Worked example: the mean nearest-neighbour distance and bulk modulus of crystals of space group I-4m2

Here we look at 16 crystals of space group I-4m2. Their mean nearest-neighbour distance and bulk modulus, as listed below, are results of calculations with MACE-MPA-0, performed in MACE.

| crystal | mean nearest-neighbour distance (Å) | bulk modulus (GPa) |
|---|---|---|
| BaCoPtAs2 | 2.6519 | 53.9 |
| BaCoPdAs2 | 2.6516 | 54.4 |
| AlIn2SbAs2 | 2.6256 | 53.3 |
| Ge4Pb | 2.5474 | 49.4 |
| GdScSi4 | 2.5237 | 85.4 |
| GaTlAsP | 2.4939 | 57.8 |
| Fe2CoNi | 2.4921 | 169.5 |
| CaLiNiP2 | 2.4735 | 80.8 |
| CaNiCuP2 | 2.4717 | 88.3 |
| Si9Pb | 2.4026 | 73.3 |
| WMoB2 | 2.1049 | 417.3 |
| ErTaO4 | 2.0254 | 167.3 |
| Si8Ge3C5 | 2.0132 | 133.0 |
| Hf2SiSnO8 | 1.8545 | 198.5 |
| HfCdAs2O8 | 1.8109 | 134.8 |
| LaNbSiGeO8 | 1.8096 | 146.1 |

Of the crystals in the table, BaCoPtAs2 has the largest mean nearest-neighbour distance, 2.6519 Å, and LaNbSiGeO8 has the smallest, 1.8096 Å. There is a general tendency for the mean nearest-neighbour distance to be smaller where the bulk modulus is higher. The trend does not hold for Fe2CoNi and Si8Ge3C5. Although the bulk modulus of Fe2CoNi is higher (169.5 GPa compared with 133.0 GPa), its mean nearest-neighbour distance of 2.4921 Å is larger than the 2.0132 Å of Si8Ge3C5.

Calculations of this kind do not tell us whether all of these crystals can actually be made. Some of them exist only on paper.